The table lists the maximum zone-centre phonon frequency without LO shift, mean nearest-neighbour distance and bulk modulus of 14 crystals that contain germanium, calculated with PET-OMat-S in UPET 0.3.1.

\begin{tabular}{lrrrr}
\hline
crystal & structure & max. phonon at Γ, no LO shift (cm⁻¹) & mean nearest-neighbour distance (Å) & bulk modulus (GPa) \\
\hline
KNaGe7 & P3m1 & 179 & 2.8231 & 37.9 \\
VGaGeC & R3m & 750 & 2.0450 & 97.8 \\
CoNi2Ge6 & Immm & 237 & 2.4538 & 120.5 \\
Ge3Sn3N8 & C2 & 784 & 1.9035 & 124.8 \\
ZrHfSiGe & P2\_1/m & 372 & 2.6377 & 130.2 \\
Hf3Ti2Ge3 & P6\_3/mcm & 319 & 2.7106 & 131.4 \\
Ti2V3Ge3 & P6\_3/mcm & 411 & 2.5070 & 138.3 \\
HfNiGe & P6\_3mc & 250 & 2.5055 & 140.5 \\
Ni4Si3Ge & R3 & 358 & 2.3775 & 162.9 \\
MnGeO3 & R3c & 681 & 1.9418 & 165.3 \\
Ta2SiGe & Pmc2\_1 & 372 & 2.5849 & 186.3 \\
CoNi5Si2Ge & Amm2 & 396 & 2.3499 & 190.0 \\
IrRuSiGe & Pmn2\_1 & 384 & 2.4760 & 199.9 \\
Ni2Ir4Ge3 & Amm2 & 267 & 2.5088 & 213.6 \\
\hline
\end{tabular}

The maximum zone-centre phonon frequency without LO shift does not follow the bulk modulus in any evident way in this table.